The densities of states near the Fermi level of crystals that contain cobalt

The table gives densities of states near the Fermi level of 12 crystals that contain cobalt. These are calculated values, obtained with LDA in SIESTA. The structures used here were not relaxed with the same method. They had been relaxed with r2SCAN first. A note on the mass column. No calculation is needed for it. It comes from the chemical formula alone.

| crystal | DOS within 0.2 eV of the Fermi level (states/eV per atom) | mean atomic mass (u) |
|---|---|---|
| CoPd3 (P6_3/mmc) | 1.484 | 95 |
| CoCu2SnSe4 (I-42m) | 0.604 | 78 |
| Fe5Co2Ni2Pt (P4mm) | 1.025 | 71 |
| Co6NiRh (Pmm2) | 1.084 | 64 |
| CoCu3 (P6_3/mmc) | 1.176 | 62 |
| CoNi3 (P6_3/mmc) | 1.574 | 59 |
| Co3PdSi3Ge (R3) | 0.437 | 55 |
| CoNiSiGe (Pmm2) | 0.509 | 55 |
| Ti3Co3Si2Ge (P-6) | 0.785 | 50 |
| Co3NiSi3Ge (R3) | 0.395 | 49 |
| Al4GaCo5 (P4/mmm) | 0.520 | 47 |
| CoNi2Si6 (I4/mmm) | 0.158 | 38 |

- Now compare density of states near the Fermi level and mean atomic mass. Crystals with a higher density of states near the Fermi level mostly have a higher mean atomic mass as well. This is a tendency, not a strict rule.
- Here is a case that breaks the rule. CoNi3 has a density of states near the Fermi level of 1.574 states/eV per atom, CoCu2SnSe4 one of 0.604 states/eV per atom. So the density of states near the Fermi level is higher for CoNi3. Its mean atomic mass is 59 u, though, and that is lower than 78 u for CoCu2SnSe4.
- Look also at CoCu3 and Fe5Co2Ni2Pt. Here CoCu3 has the higher density of states near the Fermi level of the two, with 1.176 states/eV per atom against 1.025 states/eV per atom. Still, its mean atomic mass of 62 u is lower than the 71 u found for Fe5Co2Ni2Pt.